The 11 crystals that contain magnesium in the table below were treated with PBEsol+D4 in VASP 6.6.1, and their calculated volume per atom and density are listed. It should be borne in mind that the mean atomic mass is determined by the formula and not by the calculations.

| crystal | structure | mean atomic mass (u) | volume per atom (Å³) | density (g/cm³) |
|---|---|---|---|---|
| MgTe | wurtzite | 76 | 32.72 | 3.9 |
| Mg3Sb2 | P-3m1 | 63 | 25.26 | 4.2 |
| Mg3Te | I4/mmm | 50 | 22.79 | 3.7 |
| MgGeP2 | I-42d | 40 | 21.56 | 3.1 |
| MgS | wurtzite | 28 | 22.16 | 2.1 |
| MgS | rock salt | 28 | 17.04 | 2.7 |
| MgAl2C2 | P-3m1 | 20 | 11.22 | 3.0 |
| MgO | rock salt | 20 | 9.22 | 3.6 |
| MgB2 | cubic Laves | 15 | 8.62 | 2.9 |
| MgB2 | P6/mmm | 15 | 9.31 | 2.7 |
| MgH2 | fluorite | 9 | 8.64 | 1.7 |

Values of the volume per atom range from 8.62 Å³ for MgB2 (cubic Laves) to 32.72 Å³ for MgTe. The volume per atom and the mean atomic mass broadly increase together across the table. The comparison of MgS (wurtzite) with MgGeP2 runs counter to this trend. Although MgS (wurtzite) has the larger volume per atom of the two (22.16 Å³ against 21.56 Å³), its mean atomic mass is lower (28 u against 40 u).